### Transverse speed of sound, elastic constant C12 and formation energy of crystals of space group P3m1

The table below lists transverse speed of sound, elastic constant C12 and formation energy for 13 crystals of space group P3m1, calculated with MACE-MPA-0 in MACE.

```json
[
  {"crystal": "CoNiRu", "transverse speed of sound (km/s)": 3.541, "C12 (GPa)": 163, "formation energy (eV/atom)": 0.1637},
  {"crystal": "MgCu3O4", "transverse speed of sound (km/s)": 2.076, "C12 (GPa)": 131, "formation energy (eV/atom)": -1.0993},
  {"crystal": "V3Al2MoN2", "transverse speed of sound (km/s)": 4.030, "C12 (GPa)": 124, "formation energy (eV/atom)": -0.6180},
  {"crystal": "CoNiCu", "transverse speed of sound (km/s)": 2.998, "C12 (GPa)": 123, "formation energy (eV/atom)": 0.0563},
  {"crystal": "MgZn4CuO6", "transverse speed of sound (km/s)": 2.628, "C12 (GPa)": 114, "formation energy (eV/atom)": -1.5919},
  {"crystal": "LaCeO3", "transverse speed of sound (km/s)": 2.003, "C12 (GPa)": 100, "formation energy (eV/atom)": -3.5094},
  {"crystal": "Al4B4As3P5", "transverse speed of sound (km/s)": 3.501, "C12 (GPa)": 67, "formation energy (eV/atom)": -0.1499},
  {"crystal": "MgCdO2", "transverse speed of sound (km/s)": 2.503, "C12 (GPa)": 66, "formation energy (eV/atom)": -1.9136},
  {"crystal": "Mg2ZnS3", "transverse speed of sound (km/s)": 2.915, "C12 (GPa)": 44, "formation energy (eV/atom)": -1.2053},
  {"crystal": "MgSnPbS3", "transverse speed of sound (km/s)": 2.170, "C12 (GPa)": 37, "formation energy (eV/atom)": -0.7335},
  {"crystal": "GaInBiP", "transverse speed of sound (km/s)": 1.359, "C12 (GPa)": 36, "formation energy (eV/atom)": -0.0123},
  {"crystal": "Ga2BiAs", "transverse speed of sound (km/s)": 1.652, "C12 (GPa)": 32, "formation energy (eV/atom)": -0.0993},
  {"crystal": "BeHg2Te3", "transverse speed of sound (km/s)": 1.488, "C12 (GPa)": 31, "formation energy (eV/atom)": -0.1489}
]
```

In general, the elastic constant C12 is higher where the transverse speed of sound is higher. An exception is found in Al4B4As3P5 and MgCu3O4: the transverse speed of sound of Al4B4As3P5 is higher (3.501 km/s against 2.076 km/s), but its elastic constant C12 of 67 GPa is lower than the 131 GPa of MgCu3O4. The tendency is broken by Mg2ZnS3 and LaCeO3 as well. The transverse speed of sound is higher for Mg2ZnS3 (2.915 km/s) than for LaCeO3 (2.003 km/s), while the elastic constant C12 of Mg2ZnS3 (44 GPa) is lower than the elastic constant C12 of LaCeO3 (100 GPa).